Crystals of space group P3m1: volume per atom, density and formation energy

This brief covers 11 crystals of space group P3m1. The volume per atom, density and formation energy in the table come from my r2SCAN+D3(BJ) calculations in VASP 6.6.1. The column for mean atomic mass is derived from each formula, not computed. I cannot tell from these calculations whether all the crystals listed can be made. Some of them exist only on paper.

| crystal | mean atomic mass (u) | volume per atom (Å³) | density (g/cm³) | formation energy (eV/atom) |
|---|---|---|---|---|
| TaGe2Sb | 111.99 | 24.3 | 7.6 | 0.367 |
| Ga2As3P4N3 | 44.18 | 27.8 | 2.6 | 0.357 |
| VGe2Sb | 79.49 | 22.5 | 5.9 | 0.324 |
| Sn4Te3Se5 | 104.37 | 27.0 | 6.4 | −0.102 |
| Bi8TeSe3 | 169.70 | 31.8 | 8.9 | −0.158 |
| SnBiBr | 135.86 | 33.9 | 6.7 | −0.182 |
| TaPI | 112.94 | 23.4 | 8.0 | −0.375 |
| Ta2SnSe4S2 | 95.62 | 23.0 | 6.9 | −0.687 |
| NbW3Se6S2 | 98.53 | 20.1 | 8.1 | −0.773 |
| Hf3TeSe5 | 117.55 | 26.0 | 7.5 | −1.462 |
| Ti4SeS7 | 41.24 | 19.7 | 3.5 | −1.539 |

The mean atomic mass and the density tend to rise together in this table. I note an exception in SnBiBr and NbW3Se6S2. The mean atomic mass is 135.86 u for SnBiBr and 98.53 u for NbW3Se6S2, and the density is 6.7 g/cm³ and 8.1 g/cm³, so the density of SnBiBr is lower. I find SnBiBr less dense than NbW3Se6S2 even though its atoms are heavier. They occupy more room (33.9 Å³ versus 20.1 Å³ per atom), and since density is mass per volume, that is what makes the difference. The highest density in the table belongs to Bi8TeSe3, at 8.9 g/cm³, and the lowest to Ga2As3P4N3, at 2.6 g/cm³.